Single layers: calculated net spin moment per atom and mean nearest-neighbour distance

For 11 single layers, the net spin moment per atom and mean nearest-neighbour distance were calculated with LDA in CP2K 2026.2. The values are collected in the following table.

\begin{tabular}{lrr}
\hline
crystal & net moment per atom (μB) & mean nearest-neighbour distance (Å) \\
\hline
GaFeCl2O2 & 0.0 & 2.0410 \\
VSbTe4 & 0.1 & 2.7174 \\
NiO & 0.5 & 1.8517 \\
MnBiSbTe4 & 0.7 & 2.9212 \\
MnBi2Te4 & 0.7 & 2.9421 \\
Cr2I2Br3Cl & 0.8 & 2.4591 \\
Cr2IBr3Cl2 & 0.8 & 2.4089 \\
MnPS3 & 0.9 & 2.1247 \\
Cr4S3Br4O & 1.0 & 2.2585 \\
MnFeTe2 & 1.0 & 2.5367 \\
Cr2SbIBr2 & 1.1 & 2.5513 \\
\hline
\end{tabular}

The largest net spin moment per atom in the table belongs to Cr2SbIBr2 (1.1 μB), the smallest to GaFeCl2O2 (0.0 μB). No clear trend connects the net spin moment per atom with the mean nearest-neighbour distance among these crystals. Of the crystals in the table, 4 contain chromium. Their mean net spin moment per atom is 0.9 μB, against 0.6 μB for the others.